Below are 12 crystals of space group R3m. Their density and volume per atom were calculated using PET-OMat-S+D3(BJ) as implemented in UPET.

```
crystal     density (g/cm³)  volume per atom (Å³)
HgCdSe2               6.716                29.109
InBiSe3               7.012                26.558
NiICl                 5.277                23.188
LiAgCl2               3.407                22.627
CuInS2                4.838                20.807
MoSeS                 6.195                18.493
VBiC2                 7.271                16.212
Ti2AlNi2P             5.310                14.129
Y2Sc3In2N7            6.062                12.530
Y2ScGaN4              5.859                12.347
CdSiN2                5.746                12.174
Zn3GaInO6             5.966                12.061
```

The density ranges from 3.407 g/cm³ for LiAgCl2 to 7.271 g/cm³ for VBiC2. Across these crystals, the volume per atom shows no clear trend with the density. The relation used is simple: mean atomic mass over volume per atom gives the density, and with u and Å³ a factor of 1.6605 converts it to g/cm³. The mean density is 6.641 g/cm³ for the 3 crystals that contain selenium and 5.526 g/cm³ for the others. NiICl and Ti2AlNi2P are close in density, 5.277 g/cm³ against 5.310 g/cm³, but not in volume per atom, 23.188 Å³ against 14.129 Å³.